### Volume per atom, density and Young's modulus of crystals that contain indium

With PBEsol in VASP, the volume per atom, density and Young's modulus were calculated for 11 crystals that contain indium. The table collects the results.

\begin{tabular}{lrrrr}
\hline
crystal & structure & volume per atom (Å³) & density (g/cm³) & Young's modulus (GPa) \\
\hline
AlIn3Sb4 & P-4m2 & 33.2 & 5.37 & 56.5 \\
TiIn3N4 & Pm-3m & 12.0 & 7.79 & 238.0 \\
Ga4InAs2P3 & Cm & 22.1 & 4.79 & 109.9 \\
CsInSe2 & I4/mcm & 32.4 & 5.20 & 28.9 \\
Ga2InAs2P & I-4m2 & 23.5 & 5.13 & 95.8 \\
Ga2In2AsP3 & Amm2 & 23.3 & 4.79 & 97.6 \\
AlGa2InSb4 & P3m1 & 30.3 & 5.27 & 63.7 \\
AlIn3N4 & Cm & 14.1 & 6.28 & 168.5 \\
AlInS3 & R-3 & 19.4 & 4.07 & 95.0 \\
Lu3InN & Pm-3m & 19.7 & 11.03 & 188.0 \\
InAsS4 & I-4 & 25.1 & 3.51 & 26.4 \\
\hline
\end{tabular}

Across the table, a lower Young's modulus is mostly found in crystals whose volume per atom is larger. For AlIn3Sb4 and InAsS4 the tendency is reversed: volume per atom 33.2 Å³ against 25.1 Å³, Young's modulus 56.5 GPa against 26.4 GPa, so AlIn3Sb4 has the larger volume per atom but the higher Young's modulus. A close match in volume per atom does not mean a close match in Young's modulus. AlInS3 has 19.4 Å³ and Lu3InN 19.7 Å³, yet the Young's modulus is 95.0 GPa for the one and 188.0 GPa for the other.